Fermi velocity and density of crystals that contain germanium

We calculated Fermi velocity and density for 11 crystals that contain germanium. The method was rSCAN, and the program was VASP.

```
crystal   structure  mean Fermi velocity (×10⁵ m/s)  density (g/cm³)
WGe         WC type                            5.08             13.4
W2SiGe         Cmmm                            6.90             13.1
CoNiSiGe       Pmmm                            4.84              7.9
Ge3Sn         Fm-3m                           11.40              6.7
GeSn      rock salt                           13.38              6.7
GeSe      CsCl type                            7.42              6.1
Ti2SiGe        Cmmm                            3.58              5.4
SiGeSn2         R3m                            4.95              5.0
Ti2SiGe       P-6m2                            3.97              4.7
SrGeCO         P3m1                            2.02              4.1
CaGeCO         P3m1                            1.72              3.4
```

The Fermi velocity ranges from 1.72 ×10⁵ m/s for CaGeCO to 13.38 ×10⁵ m/s for GeSn. The Fermi velocity and the density tend to rise together. The tendency does not hold for GeSn and WGe. GeSn has a higher Fermi velocity (13.38 ×10⁵ m/s vs. 5.08 ×10⁵ m/s). Its density is nonetheless lower (6.7 g/cm³ vs. 13.4 g/cm³). For the 3 crystals that contain tin, the mean Fermi velocity is 9.91 ×10⁵ m/s. For the rest it is 4.44 ×10⁵ m/s.